Listed here are 6 crystals that contain nickel together with their Fermi velocity and net spin moment per atom. The calculations used revPBE as implemented in Quantum ESPRESSO 7.5. Before these calculations, all structures had been relaxed with PBE.

| crystal | mean Fermi velocity (×10⁵ m/s) | net moment per atom (μB) |
|---|---|---|
| Co2NiRh (Pmm2) | 2.8 | 1.259 |
| MnNi3 (Cu3Au type) | 2.8 | 1.248 |
| Co2NiIr (Pmm2) | 2.7 | 1.171 |
| Co2NiRu (Pmm2) | 2.4 | 1.016 |
| AlCoNi (half-Heusler) | 1.8 | 0.443 |
| VNi2Sn (Heusler) | 2.2 | 0.000 |

Co2NiRh and VNi2Sn mark the two ends of the range in net spin moment per atom, with 1.259 μB and 0.000 μB. Crystals with a higher Fermi velocity mostly have a larger net spin moment per atom as well. The trend does not hold for VNi2Sn and AlCoNi. Although the Fermi velocity of VNi2Sn is higher (2.2 ×10⁵ m/s versus 1.8 ×10⁵ m/s), its net spin moment per atom is smaller (0.000 μB versus 0.443 μB).